## A table of crystals that contain molybdenum with basal-plane phonon-limited resistivity at 300 K, electron–phonon coupling constant and formation energy

So we have 13 crystals that contain molybdenum. For each, the table shows the basal-plane phonon-limited resistivity at 300 K, electron–phonon coupling constant and formation energy, calculated with r2SCAN. The code was the unnamed code.

```
crystal    structure  basal-plane phonon-limited resistivity at 300 K (μΩ cm)  electron–phonon coupling λ  formation energy (eV/atom)
Nb4MoC2N3      P-6m2                                                    22.17                       0.289                      -0.912
TiMoN2          P312                                                    69.52                       0.674                      -1.124
NbWMo2        P4/mmm                                                     4.13                       0.239                      -0.100
Al2Ru3Mo3        R32                                                    50.33                       0.800                      -0.211
Ti2AlMo       P4/mmm                                                    23.73                       0.469                      -0.371
Mo3B2         P4/mbm                                                    19.15                       0.673                      -0.401
TaCo6Mo        P-6m2                                                    20.09                       0.247                       0.033
Al2W3Mo3         R32                                                    25.76                       0.415                      -0.173
TaPt6Mo        P-6m2                                                    21.43                       0.345                      -0.500
Mo2N           P-31m                                                    54.04                       1.116                      -0.318
Al2WMo5        P-4m2                                                    22.00                       0.359                      -0.231
WMoN             R3m                                                    31.04                       0.668                      -0.225
Mo3N          P6_322                                                    67.57                       1.035                      -0.207
```

Now compare the electron–phonon coupling constant with the basal-plane phonon-limited resistivity at 300 K. A larger electron–phonon coupling constant mostly comes with a higher basal-plane phonon-limited resistivity at 300 K. The trend isn't perfect. Compare Mo3B2 with Nb4MoC2N3. Electron–phonon coupling constant: 0.673 and 0.289. Basal-plane phonon-limited resistivity at 300 K: 19.15 μΩ cm and 22.17 μΩ cm. So Mo3B2 has the larger electron–phonon coupling constant, but its basal-plane phonon-limited resistivity at 300 K is lower. Mean basal-plane phonon-limited resistivity at 300 K: 48.87 μΩ cm for the 5 crystals that contain nitrogen, 23.33 μΩ cm for the others.